The following table gathers calculated values of the effective electron mass, formation energy and mean nearest-neighbour distance for 17 crystals that contain nitrogen. All of them come from WC calculations carried out in SIESTA.

| crystal | structure | electron mass (mₑ) | formation energy (eV/atom) | mean nearest-neighbour distance (Å) |
|---|---|---|---|---|
| BeCdNCl | P3m1 | 0.20 | −0.39 | 1.886 |
| Zn3MoN4 | Pmc2_1 | 0.80 | −0.31 | 1.887 |
| Zn3MoN4 | P2_1 | 0.91 | −0.30 | 1.887 |
| MgGeN2 | I-42d | 0.22 | −0.80 | 1.943 |
| Ga4N3F3 | Cm | 0.16 | −1.33 | 1.955 |
| Mg3VN3 | Cmcm | 0.20 | −1.13 | 1.963 |
| SrLi4N2 | I4_1/amd | 0.25 | −0.65 | 2.081 |
| Y2AlInN4 | P3m1 | 0.17 | −1.26 | 2.098 |
| Sc2GaN3 | I4/mmm | 0.24 | −1.66 | 2.169 |
| TaNb3N4 | Pmm2 | 0.46 | −1.52 | 2.213 |
| ScInN2 | C2/c | 0.20 | −1.16 | 2.244 |
| Sc5In2N7 | R-3m | 0.47 | −1.65 | 2.251 |
| ScInN2 | P-1 | 0.17 | −1.15 | 2.255 |
| Sc4In3N7 | R-3m | 0.69 | −1.31 | 2.263 |
| CaMgNCl | I-4m2 | 0.23 | −1.41 | 2.270 |
| YSc2InN4 | P2/m | 0.27 | −1.66 | 2.279 |
| Ca6SbAsN2 | Fm-3m | 0.19 | −1.33 | 2.578 |

Crystals with a higher formation energy mostly show a smaller mean nearest-neighbour distance, even if a few do not follow this pattern. Compare Sc4In3N7 with Sc2GaN3. Although Sc4In3N7 has the higher formation energy (−1.31 eV/atom versus −1.66 eV/atom), its mean nearest-neighbour distance of 2.263 Å is larger than that of Sc2GaN3, which is 2.169 Å.